Computed density of states near the Fermi level and lattice parameter c for a set of crystals of space group I422

Here we look at 6 crystals of space group I422. For each of them the table gives the density of states near the Fermi level and lattice parameter c, calculated with PBE in CP2K.

<table>
<tr><th>crystal</th><th>DOS within 0.2 eV of the Fermi level (states/eV per atom)</th><th>c (Å)</th></tr>
<tr><td>HgPdPb4</td><td>0.422</td><td>5.75</td></tr>
<tr><td>AuRhPb4</td><td>0.559</td><td>5.88</td></tr>
<tr><td>HgPtPb4</td><td>0.416</td><td>5.69</td></tr>
<tr><td>Na4MgAu</td><td>0.394</td><td>5.53</td></tr>
<tr><td>NiHgPb4</td><td>0.514</td><td>5.55</td></tr>
<tr><td>ZnAl4Pd</td><td>0.365</td><td>5.04</td></tr>
</table>

If we compare the lattice parameter c with the density of states near the Fermi level, we see a general tendency for a larger lattice parameter c to come with a higher density of states near the Fermi level. HgPdPb4 and NiHgPb4 are one example that goes against this tendency. HgPdPb4 has the larger lattice parameter c (5.75 Å against 5.55 Å), but its density of states near the Fermi level is lower: 0.422 states/eV per atom against 0.514 states/eV per atom.